### Elastic constant C11, Poisson's ratio and Young's modulus for crystals that contain calcium

We calculated the elastic constant C11, Poisson's ratio and Young's modulus for 7 crystals that contain calcium with SevenNet-l3i5 in SevenNet 0.13.0, and the results are listed below.

```
crystal	C11 (GPa)	Poisson's ratio	Young's modulus (GPa)
Ca3Hf4SnO12 (Im-3)	287	0.2863	214.3
SrCaW2O8 (I-4)	113	0.3234	69.0
SrCa2As2 (P-3m1)	63	0.2912	46.2
CaSn3 (Cu3Au type)	50	0.4141	22.2
Ca3Ag2 (P4/mbm)	48	0.3324	32.9
Na4CaCS (P-6m2)	46	0.4158	16.8
Ca3Ga (Fm-3m)	27	0.4376	9.6
```

The elastic constant C11 runs from 27 GPa for Ca3Ga up to 287 GPa for Ca3Hf4SnO12. Crystals with a higher Young's modulus mostly have a higher elastic constant C11 as well. The trend is not followed by Ca3Ag2 and CaSn3. The Young's modulus of Ca3Ag2 is higher (32.9 GPa, against 22.2 GPa for CaSn3), while the elastic constant C11 of Ca3Ag2, at 48 GPa, is lower than the 50 GPa of CaSn3. These results don't tell us which crystals can be made in practice. Some of the crystals here exist only on paper.